# Formation energy, band gap and mean nearest-neighbour distance of crystals that contain lithium

VASP was used to calculate the formation energy, band gap and mean nearest-neighbour distance of 11 crystals that contain lithium with PBE+D4, and the results were entered in the table.

\begin{tabular}{lrrrr}
\hline
crystal & structure & formation energy (eV/atom) & band gap (eV) & mean nearest-neighbour distance (Å) \\
\hline
CsLi2Sb & Heusler & -0.2981 & 0.711 & 3.30 \\
RbLi2Sb & Heusler & -0.3759 & 1.161 & 3.18 \\
NaLi2Sb & Heusler & -0.5547 & 0.698 & 2.93 \\
Li2AgSb & Heusler & -0.4006 & 0.000 & 2.80 \\
LiAl & Fd-3m & -0.1527 & 0.000 & 2.72 \\
Li2CuSb & Heusler & -0.2592 & 0.000 & 2.71 \\
Li2ZnAl & F-43m & -0.2046 & 0.000 & 2.66 \\
LiZn & Fd-3m & -0.1862 & 0.000 & 2.64 \\
Li2ZnAl & Pmma & -0.2010 & 0.000 & 2.63 \\
Li6Br3N & Fm-3m & -1.1838 & 2.283 & 2.21 \\
Li2MgO2 & P-3m1 & -2.2642 & 4.998 & 1.96 \\
\hline
\end{tabular}

No crystal in the table exceeded CsLi2Sb in mean nearest-neighbour distance, which came to 3.30 Å, and none fell below Li2MgO2, at 1.96 Å. In these data, the formation energy did not follow the mean nearest-neighbour distance in any recognisable way. The band gaps from PBE+D4 were likely to be smaller than measured ones, which is usual for this method.